### Crystals of space group P-6m2: calculated density and formation energy

The table below lists the density and formation energy of 10 crystals of space group P-6m2, calculated with PBE in VASP.

\begin{tabular}{lrr}
\hline
crystal & density (g/cm³) & formation energy (eV/atom) \\
\hline
InAg9Sb2 & 9.114 & 0.096 \\
V3Cu3Sn2 & 7.861 & 0.067 \\
Cu5Pt3 & 13.145 & 0.062 \\
GaIn6Sb & 6.786 & 0.041 \\
Fe7Si4 & 6.393 & -0.280 \\
Cs4SnPCl3 & 3.004 & -1.215 \\
BaSrTi2S6 & 3.747 & -1.599 \\
MgHfCu2O4 & 6.583 & -1.726 \\
YAgO2 & 5.821 & -1.950 \\
CuScO2 & 4.647 & -2.026 \\
\hline
\end{tabular}

- Where density is higher, formation energy is usually higher too.
- Compare YAgO2 with Cs4SnPCl3. The density of YAgO2 is higher (5.821 g/cm³ against 3.004 g/cm³), yet its formation energy (-1.950 eV/atom) is lower than that of Cs4SnPCl3 (-1.215 eV/atom).
- Of the crystals in the table, 3 contain oxygen. Their mean formation energy is -1.901 eV/atom, compared with -0.404 eV/atom for the remainder.
- Of all entries, InAg9Sb2 has the highest formation energy at 0.096 eV/atom, while CuScO2 has the lowest at -2.026 eV/atom.

Expect slightly larger volumes than measured from PBE, and correspondingly slightly low densities.